# Comparing point defects in crystals that contain rhodium by outward shift of the neighbours, defect formation energy and maximum shift of a host atom

Here the calculated outward shift of the neighbours, defect formation energy and maximum shift of a host atom are shown for 8 point defects in crystals that contain rhodium. The values come from MACE-MPA-0 calculations carried out in MACE.

| crystal | crystal structure | defect | mean outward shift of neighbours (Å) | defect formation energy (eV) | max. shift of a host atom (Å) |
|---|---|---|---|---|---|
| ScRh | CsCl type | Rh vacancy, cell of 31 atoms | -0.024 | 2.36 | 0.024 |
| Rh | P6_3/mmc | Rh vacancy (site 2 of 2), cell of 35 atoms | -0.030 | 1.79 | 0.041 |
| Al6CoRh2Ru3 | Cmmm | Ru vacancy (site 2 of 2), cell of 35 atoms | -0.037 | 1.65 | 0.043 |
| Pt5Rh3 | I4/mmm | Rh vacancy (next to 10 Pt and 2 Rh), cell of 31 atoms | -0.042 | 0.88 | 0.054 |
| LaLuRh6B4 | P6/mmm | Rh vacancy, cell of 35 atoms | -0.024 | 2.82 | 0.157 |
| Pt6RhIr | P-6m2 | Pt vacancy (site 1 of 2), cell of 23 atoms | -0.058 | 0.86 | 0.184 |
| CeRhAs | Pnma | As-on-Rh antisite, cell of 24 atoms | 0.099 | 1.12 | 0.260 |
| RhB | NiAs type | Rh-on-B antisite, cell of 32 atoms | 0.194 | 4.56 | 0.260 |

At 0.194 Å, the outward shift of the neighbours of the Rh-on-B antisite in RhB is the largest in this set, while the Pt vacancy in Pt6RhIr has the smallest outward shift of the neighbours, -0.058 Å. As a general tendency, the outward shift of the neighbours and the defect formation energy rise together: crystals whose outward shift of the neighbours is larger usually have a higher defect formation energy. One exception is the As-on-Rh antisite in CeRhAs compared with the Rh vacancy in Rh: its outward shift of the neighbours is larger, 0.099 Å against -0.030 Å, but its defect formation energy of 1.12 eV is lower than the 1.79 eV of the Rh vacancy in Rh.